The table lists the electron affinity, band gap and surface energy of 8 films that contain tin, as calculated with r2SCAN in VASP 6.6.1.

| crystal | crystal structure | film | electron affinity (eV) | band gap (eV) | surface energy (J/m²) |
|---|---|---|---|---|---|
| Mg2SnS3(10-10) | P-3m1 | 6.6 Å | 3.39 | 2.6 | 0.5 |
| SnPbO3(110) | Cmcm | 9.3 Å | 3.47 | 2.1 | 0.9 |
| Zn2SnO4(010) | Pbam | 14.6 Å | 4.43 | 1.9 | 0.6 |
| Sn2Pb3S5(010) | C2/m | 5.8 Å | 2.69 | 1.8 | 0.1 |
| MgSnPbSe3(11-20) | P3m1 | 8.3 Å | 3.35 | 1.6 | 0.2 |
| SnPb4Te3S2(11-20) | R-3m | 4.4 Å | 3.38 | 1.5 | 0.2 |
| SnPb4S5(010) | Immm | 11.6 Å | 2.93 | 1.5 | 0.1 |
| Sn3N4(0001) | P6_3/m | 5.2 Å | 5.64 | 0.2 | 1.9 |

- Where the surface energy is higher, the electron affinity is usually larger too.
- One exception is given by SnPbO3(110) and Zn2SnO4(010), with values of surface energy of 0.9 J/m² and 0.6 J/m² and values of electron affinity of 3.47 eV and 4.43 eV. Here the crystal with the higher surface energy, SnPbO3(110), has the smaller electron affinity.
- The electron affinity is largest for Sn3N4(0001) and smallest for Sn2Pb3S5(010), with values of 5.64 eV and 2.69 eV respectively.